**Calculated change in volume per atom and distance to the site's neighbours for a set of point defects in crystals that contain germanium**

The following table presents the change in volume per atom and distance to the site's neighbours of 17 point defects in crystals that contain germanium, as calculated with PET-OMat-S using UPET.

```
crystal	crystal structure	defect	change in volume (%)	mean distance to neighbours (Å)
Si3Ge2O10	C2	Al-doped, cell of 30 atoms	4.50	1.753
Si5GeN8	R-3m	Al-doped, cell of 56 atoms	-0.11	1.965
GeSnO4	Cmmm	12.5% Ta	1.29	2.004
Si3GeSn2N8	Pm	Hf-doped, cell of 28 atoms	0.39	2.007
Si5Ge3SnC3	Cm	P-doped, cell of 24 atoms	-1.25	2.304
Si3Ge	Fmm2	4.17% P	-0.39	2.380
Si7Ge5	Cm	7.14% Ga	0.80	2.429
Ge	diamond	1.85% Li	0.04	2.447
Ni4SiGe3	Pm	16.7% Al	-0.52	2.449
MgGeP2	I-42d	6.25% Ag	-0.18	2.505
SiGe	R-3m	S-doped, cell of 28 atoms	0.23	2.517
LiGeB4	Pmmm	In-doped, cell of 24 atoms	6.32	2.595
Si3Ge3Sn2	R3m	16.7% Ga	-0.11	2.617
Si2GeSn	Pm	25% Pb, +1.5% biaxial strain in the (010) plane	0.46	2.669
Ni3PtSi2Ge2	Amm2	Al-doped, cell of 32 atoms	2.07	2.685
PdPt3Si3Ge	Pm	8.33% Ga	0.43	2.705
SiGe4Sn3	P3m1	Sb-doped, cell of 32 atoms	2.24	2.760
```

The change in volume per atom does not follow the distance to the site's neighbours in any recognizable way across the crystals listed. The crystals In-doped LiGeB4 and Si3Ge3Sn2 with 16.7% Ga are almost equal in distance to the site's neighbours (2.595 Å and 2.617 Å) but distinctly different in change in volume per atom (6.32 % and -0.11 %).